# Calculated values of formation energy, volume per atom and net spin moment per atom for crystals of space group Pmc2_1 that contain silicon

We calculated the formation energy, volume per atom and net spin moment per atom of 8 crystals of space group Pmc2_1 that contain silicon with PBE, using VASP, and collect the results in the table below. The calculated densities are expected to be slightly too low, since PBE usually gives volumes slightly larger than measured.

| crystal | formation energy (eV/atom) | volume per atom (Å³) | net moment per atom (μB) |
|---|---|---|---|
| Mn3NiSi2 | −0.323 | 11.54 | 0.974 |
| Fe2Ni2SiP | −0.459 | 11.10 | 0.462 |
| Co2MoSi3 | −0.387 | 12.88 | 0.121 |
| AlNi4Si3 | −0.496 | 12.44 | 0.000 |
| Ni2WSi3 | −0.398 | 13.06 | 0.000 |
| VPt2Si3 | −0.617 | 14.54 | 0.000 |
| CrPt2Si3 | −0.545 | 14.12 | 0.000 |
| VAuPtSi3 | −0.400 | 14.88 | 0.000 |

For the majority of entries, a crystal whose net spin moment per atom is larger than that of another has a smaller volume per atom. Comparing Mn3NiSi2 and Fe2Ni2SiP shows a deviation from this behaviour, since Mn3NiSi2 combines a larger net spin moment per atom (0.974 μB against 0.462 μB) with a volume per atom that is larger (11.54 Å³ against 11.10 Å³).